**A table of net spin moment per atom, mean nearest-neighbour distance and density for crystals of space group P-6m2 that contain silicon**

For 9 crystals of space group P-6m2 that contain silicon, the net spin moment per atom, mean nearest-neighbour distance and density were calculated with PBEsol, using GPAW 26.7.0. The results are gathered in the table below.

```
crystal	net moment per atom (μB)	mean nearest-neighbour distance (Å)	density (g/cm³)
Mn3Fe3Si2	0.995	2.47	7.4
ZrFe6SiGe5	0.607	2.46	8.1
LuFe6Si3Ge3	0.508	2.43	8.2
ZrFe6Si5Ge	0.567	2.41	6.7
Hf6VSiC4	0.091	2.36	11.5
Mn2Co2SiGe	0.864	2.35	8.0
Ta6VSiC4	0.113	2.28	13.1
Ti6VSiC4	0.047	2.20	4.8
Cr6AlSiC4	0.285	2.06	5.8
```

If we compare the mean nearest-neighbour distance with the net spin moment per atom, we see a general tendency for a larger mean nearest-neighbour distance to come with a larger net spin moment per atom. We should not read too much into this tendency. For LuFe6Si3Ge3 the mean nearest-neighbour distance is 2.43 Å and for Mn2Co2SiGe it is 2.35 Å, so LuFe6Si3Ge3 has the larger mean nearest-neighbour distance. Its net spin moment per atom, however, is smaller, at 0.508 μB against 0.864 μB.

The net spin moment per atom of Mn3Fe3Si2, 0.995 μB, is the largest in the table, while that of Ti6VSiC4, 0.047 μB, is the smallest. The 4 crystals that contain carbon have a mean net spin moment per atom of 0.134 μB, while the others average 0.708 μB. Although Mn3Fe3Si2 and ZrFe6SiGe5 differ little in mean nearest-neighbour distance (2.47 Å against 2.46 Å), their net spin moments per atom are clearly apart: 0.995 μB against 0.607 μB. Calculations of this kind do not tell us whether all of these crystals can actually be made, and some of them exist only on paper.